Listed here are 17 films that contain vanadium together with their mean nearest-neighbour distance and surface energy. The values come from PET-MAD-S 1.6 calculations run in UPET 0.3.1.

```json
[
  {"crystal": "Ta2V3CN4(110)", "crystal structure": "I4/mmm", "film": "4.2 Å", "mean nearest-neighbour distance (Å)": 2.05, "surface energy (J/m²)": 1.01},
  {"crystal": "Ti4VCN4(001)", "crystal structure": "Immm", "film": "7.4 Å", "mean nearest-neighbour distance (Å)": 2.03, "surface energy (J/m²)": 3.05},
  {"crystal": "TaVO5(010)", "crystal structure": "P2_1/m", "film": "7.5 Å", "mean nearest-neighbour distance (Å)": 1.76, "surface energy (J/m²)": 0.58},
  {"crystal": "Ta2V3Si(10-10)", "crystal structure": "P6_3/mmc", "film": "4.3 Å", "mean nearest-neighbour distance (Å)": 2.43, "surface energy (J/m²)": 3.11},
  {"crystal": "VW2Si4Ge2(010)", "crystal structure": "Fmmm", "film": "12.0 Å", "mean nearest-neighbour distance (Å)": 2.55, "surface energy (J/m²)": 1.83},
  {"crystal": "VWCN(11-20)", "crystal structure": "R3m", "film": "9.1 Å", "mean nearest-neighbour distance (Å)": 1.99, "surface energy (J/m²)": 2.35},
  {"crystal": "Ta2V(110)", "crystal structure": "I4/mmm", "film": "6.7 Å", "mean nearest-neighbour distance (Å)": 2.65, "surface energy (J/m²)": 2.71},
  {"crystal": "TaVC2(11-20)", "crystal structure": "R-3m", "film": "9.2 Å", "mean nearest-neighbour distance (Å)": 2.05, "surface energy (J/m²)": 3.50},
  {"crystal": "V3B4(100)", "crystal structure": "Immm", "film": "5.9 Å", "mean nearest-neighbour distance (Å)": 1.93, "surface energy (J/m²)": 4.06},
  {"crystal": "VSiC2(11-20)", "crystal structure": "P3m1", "film": "7.8 Å", "mean nearest-neighbour distance (Å)": 1.85, "surface energy (J/m²)": 2.42},
  {"crystal": "VMn(110)", "crystal structure": "CsCl type", "film": "8.0 Å", "mean nearest-neighbour distance (Å)": 2.41, "surface energy (J/m²)": 3.54},
  {"crystal": "VPt2(001)", "crystal structure": "Immm", "film": "8.4 Å", "mean nearest-neighbour distance (Å)": 2.68, "surface energy (J/m²)": 2.16},
  {"crystal": "VIr3(100)", "crystal structure": "I4/mmm", "film": "3.8 Å", "mean nearest-neighbour distance (Å)": 2.49, "surface energy (J/m²)": 3.04},
  {"crystal": "V2Ga5(100)", "crystal structure": "P4/mbm", "film": "13.3 Å", "mean nearest-neighbour distance (Å)": 2.57, "surface energy (J/m²)": 1.83},
  {"crystal": "VO2(001)", "crystal structure": "rutile", "film": "8.2 Å", "mean nearest-neighbour distance (Å)": 1.81, "surface energy (J/m²)": 1.19},
  {"crystal": "V2Zn2O7(110)", "crystal structure": "C2/m", "film": "10.1 Å", "mean nearest-neighbour distance (Å)": 1.77, "surface energy (J/m²)": 0.48},
  {"crystal": "VWMoSi6(100)", "crystal structure": "Fmm2", "film": "9.0 Å", "mean nearest-neighbour distance (Å)": 2.52, "surface energy (J/m²)": 2.31}
]
```

The surface energy ranges from 0.48 J/m² for V2Zn2O7(110) to 4.06 J/m² for V3B4(100). No clear trend links the surface energy to the mean nearest-neighbour distance in the data shown.